For 19 crystals that contain magnesium, the band gaps have been calculated with mTASK, using VASP 6.6.1. The results are collected in the table below. Prior to these calculations, the crystal structures had been relaxed with HSE06. The mean atomic mass is included for reference. It is obtained from the formula and does not depend on the calculations.

```
crystal                mean atomic mass (u)  band gap (eV)
MgC2 (P4_2/mnm)                          16           3.63
Mg2C3 (Pnnm)                             17           2.77
Ca3Mg5C16 (Fmmm)                         18           3.26
Ca5Mg3C16 (Fmmm)                         19           3.37
Mg2PN3 (Cmc2_1)                          20           5.92
Ca7MgC16 (Fmmm)                          21           3.40
MgF2 (rutile)                            21          11.77
MgSnO3 (R-3)                             38           4.88
MgGeP2 (I-42d)                           40           2.51
MgWO4 (P2/c)                             45           4.53
MgMnW2O8 (P-1)                           48           2.72
MgMnW2O8 (P2)                            48           2.64
Mg2Ge2SbAs2P (C2)                        62           1.91
MgSnAsP (I2_12_12_1)                     62           2.36
MgSnAs2 (I-42d)                          73           1.86
MgGeSbAs (I2_12_12_1)                    73           1.54
MgSnSbP (I2_12_12_1)                     74           1.73
Mg2Cd3Te5 (I-4m2)                       102           2.86
Mg2Hg3Te5 (I-4m2)                       129           1.17
```

The largest band gap in the table belongs to MgF2 (11.77 eV), the smallest to Mg2Hg3Te5 (1.17 eV). The table shows a tendency for the band gap to decrease as the mean atomic mass increases, though not without exceptions. One departure from the trend concerns MgSnO3 and Mg2C3. With a mean atomic mass of 38 u, MgSnO3 lies above Mg2C3 at 17 u, but its band gap, 4.88 eV, is larger than that of Mg2C3, 2.77 eV.